Below are minimum optical phonon frequency, Fermi velocity and volume per atom of 19 crystals of space group P4/mmm, calculated with PBEsol using VASP. The mean atomic mass is not a calculated result. It follows from the formula.

```
crystal  min. optical phonon at Γ (cm⁻¹)  mean atomic mass (u)  mean Fermi velocity (×10⁵ m/s)  volume per atom (Å³)
Ga2Ru                              126.5                 80.17                           8.592                  16.6
TaMoC2                             143.5                 75.23                           7.015                  10.6
SrIn2Ag                             71.2                106.28                           6.878                  24.7
NbVMo2                             192.5                 83.94                           6.833                  15.2
InAuPd2                            100.7                131.16                           6.356                  16.2
TaGa                               126.0                125.34                           6.337                  16.1
MgNbPt2                             92.2                126.84                           6.054                  15.6
AlSnTe2                             45.2                100.22                           6.016                  27.9
InAgPt2                             95.4                153.21                           5.945                  16.3
TiMo3                              153.0                 83.93                           5.923                  15.3
TaAl3                               78.3                 65.47                           5.904                  16.4
AgIr3                               99.8                171.13                           5.143                  14.7
TiVCN                              254.1                 31.21                           4.922                   9.1
TaRhW2                             104.1                162.88                           4.094                  15.7
BaHfZn2                             65.5                111.65                           4.084                  22.6
PdMoSi2                             52.0                 64.64                           3.925                  13.7
Hf2AlCu                             86.6                111.88                           3.882                  17.1
TiNi                               211.7                 53.28                           3.513                  13.1
NbCo2Ru                            162.9                 77.96                           3.300                  12.5
```

On the whole, volume per atom runs against minimum optical phonon frequency: where the minimum optical phonon frequency is higher, the volume per atom tends to be smaller. Ga2Ru and PdMoSi2 go against this: Ga2Ru has the higher minimum optical phonon frequency of the two (126.5 cm⁻¹ against 52.0 cm⁻¹), yet its volume per atom is larger, 16.6 Å³ against 13.7 Å³.